Point defects in crystals that contain boron, with defect formation energy, maximum shift of a host atom and outward shift of the neighbours

We calculated the defect formation energy, maximum shift of a host atom and outward shift of the neighbours of 7 point defects in crystals that contain boron with SevenNet-l3i5+D3(BJ), using SevenNet 0.13.0. The table collects the results.

```
crystal   crystal structure                                                                 defect  defect formation energy (eV)  max. shift of a host atom (Å)  mean outward shift of neighbours (Å)
BaCuB2O5                 C2                              O vacancy (site 1 of 3), cell of 26 atoms                          5.07                          0.780                                -0.262
RbBF4                  Cmcm                                           Rb vacancy, cell of 35 atoms                          5.19                          0.622                                 0.108
GaBP2                   R3m                                           Ga vacancy, cell of 27 atoms                          0.06                          0.462                                -0.284
BN                 wurtzite  B vacancy, +2.4% biaxial strain in the (0001) plane, cell of 47 atoms                          8.00                          0.188                                 0.171
B6P                    R-3m                              B vacancy (next to 6 B), cell of 27 atoms                          2.73                          0.144                                 0.024
B                      R-3m                              B vacancy (7-fold site), cell of 47 atoms                          2.24                          0.113                                -0.003
NbBO4              I4_1/amd                                           Nb vacancy, cell of 35 atoms                         15.87                          0.108                                 0.088
```

Between the maximum shift of a host atom and the outward shift of the neighbours there is no clear pattern here. The maximum shift of a host atom ranges from 0.108 Å for the Nb vacancy in NbBO4 up to 0.780 Å for the O vacancy in BaCuB2O5.

The energies are for neutral defects, and the reference for added or removed atoms is the pure elements.